### Table of maximum atomic spin moment and formation energy: crystals of three elements

Below are the maximum atomic spin moment and formation energy of 9 crystals of three elements, all calculated in the unnamed plane-wave code at the r2SCAN level.

\begin{tabular}{lrrr}
\hline
crystal & structure & max. spin moment of an atom (μB) & formation energy (eV/atom) \\
\hline
TiTaO4 & I4\_1md & 0.63 & -3.15 \\
In2CuO4 & spinel & 0.64 & -1.36 \\
NiCu3O4 & Fmmm & 0.64 & -0.84 \\
NbVC2 & P-6m2 & 0.69 & -0.48 \\
Co2CuGe2 & Pmma & 0.73 & -0.07 \\
NiAsO4 & I4\_1md & 1.00 & -1.18 \\
NiAuF6 & P3 & 1.67 & -1.48 \\
TaCrO4 & I4\_1md & 2.42 & -2.83 \\
FeNiF4 & Cmmm & 3.41 & -2.30 \\
\hline
\end{tabular}

Sorting by maximum atomic spin moment gives no clear order in formation energy.